Table of densities of states near the Fermi level for crystals of space group P4/mbm that contain boron

Calculations with LDA in VASP yield the densities of states near the Fermi level of 6 crystals of space group P4/mbm that contain boron, which the table collects. Before these calculations, the structures were relaxed with r2SCAN. The mean atomic mass requires no calculation of the crystal. It follows from the formula alone.

```
crystal,DOS within 0.2 eV of the Fermi level (states/eV per atom),mean atomic mass (u)
LuB2C2,0.162,44.1
FeRe2B2,0.752,90.0
CoRe2B2,0.639,90.6
RuRe2B2,0.625,99.0
Hf3B2,0.920,111.4
OsRe2B2,0.583,116.9
```

Knowing the density of states near the Fermi level of a crystal here says little about its mean atomic mass. No crystal here exceeds Hf3B2 in density of states near the Fermi level, and none falls below LuB2C2.